### Calculated values of density and lattice parameter b, crystals of space group P2_1

The table lists the density and lattice parameter b of 8 crystals of space group P2_1, calculated with LDA in VASP.

| crystal | density (g/cm³) | b (Å) |
|---|---|---|
| Pd4Ge2SnPb | 10.692 | 6.233 |
| Hf2TeSO2 | 9.500 | 5.748 |
| Cr2AlBi | 9.169 | 5.055 |
| GaFe2As | 9.008 | 4.540 |
| Pd2SiGe | 8.884 | 4.673 |
| Al2CoRu | 7.083 | 4.626 |
| ScGaInN3 | 5.684 | 5.312 |
| SiC | 3.247 | 5.798 |

Across the table, Pd4Ge2SnPb is at the top end of the lattice parameter b range with 6.233 Å, and GaFe2As is at the bottom end with 4.540 Å. The lattice parameter b and the density show no clear relation in this table. The lattice parameter b is almost equal for Hf2TeSO2 and SiC, at 5.748 Å and 5.798 Å. Their density differs clearly, with 9.500 g/cm³ against 3.247 g/cm³. Compared with measurement, LDA usually gives slightly smaller volumes and correspondingly slightly higher densities.